## A comparison of elastic constant C13, Poisson's ratio and Young's modulus across crystals that contain magnesium

Using PBEsol in the unnamed plane-wave code, I worked out the elastic constant C13, Poisson's ratio and Young's modulus for 11 crystals that contain magnesium, and these calculated values make up the table below.

```
crystal              C13 (GPa)  Poisson's ratio  Young's modulus (GPa)
Mg2TaPt3 (P4/mmm)       120.99             0.28                 215.16
MgZnO2 (P3m1)            98.22             0.35                 116.55
Mg2GeO4 (I-42d)          46.52             0.28                  88.15
MgAg2SnSe4 (I-42m)       46.36             0.39                  35.27
Mg3ZnAg2 (P6_3/mmc)      44.73             0.30                  63.26
MgHg3S4 (P3m1)           43.00             0.38                  43.75
Mg2Zn3SeS4 (R3m)         42.84             0.33                  65.64
MgCd3Se2S2 (P3m1)        39.48             0.37                  44.22
MgCdTe2 (P-3m1)          38.58             0.38                  38.56
MgSn2Sb2 (R-3m)          33.67             0.28                  62.10
MgZnHgTe3 (P3m1)         27.68             0.34                  40.03
```

Taking the 3 crystals that contain selenium on their own gives a mean Poisson's ratio of 0.36, while the rest of the table averages 0.32. The data suggest that the Young's modulus tends to decrease as the Poisson's ratio increases, even if not every crystal follows this. MgZnO2 and MgSn2Sb2 are a case where the tendency fails, since MgZnO2 has the higher Poisson's ratio (0.35 compared with 0.28) but a Young's modulus that is higher (116.55 GPa compared with 62.10 GPa).